This report covers 9 crystals of space group Pbam. Their lattice parameter c, formation energy, lattice parameter b and band gap were obtained from PBE calculations carried out in Quantum ESPRESSO and are given in the following table.

| crystal | c (Å) | formation energy (eV/atom) | b (Å) | band gap (eV) |
|---|---|---|---|---|
| Na2MnCl4 | 3.880 | −1.54 | 12.08 | 2.11 |
| Ba2PbO4 | 3.661 | −1.93 | 10.76 | 1.14 |
| Ta2O5 | 3.605 | −2.78 | 12.04 | 2.99 |
| Nb2O5 | 3.579 | −2.63 | 12.14 | 2.53 |
| Ba2SnO4 | 3.514 | −2.20 | 10.68 | 1.97 |
| Sr2HfO4 | 3.376 | −3.16 | 10.35 | 3.50 |
| Zn2SnO4 | 3.306 | −1.47 | 9.73 | 1.15 |
| Ca2SnO4 | 3.303 | −2.48 | 9.83 | 2.75 |
| Mg2SnO4 | 3.109 | −2.21 | 9.94 | 2.75 |

Among all entries, the lattice parameter b is largest for Nb2O5, with 12.14 Å, and smallest for Zn2SnO4, with 9.73 Å. The table shows a tendency for lattice parameter c and lattice parameter b to increase together, though not without exceptions.

This does not hold for Ba2PbO4 and Nb2O5. The lattice parameter c is 3.661 Å for Ba2PbO4 and 3.579 Å for Nb2O5, while the lattice parameter b is 10.76 Å and 12.14 Å, so the lattice parameter b of Ba2PbO4 is smaller. For the 4 entries that contain tin, the mean lattice parameter b amounts to 10.04 Å, as against 11.47 Å for the remainder.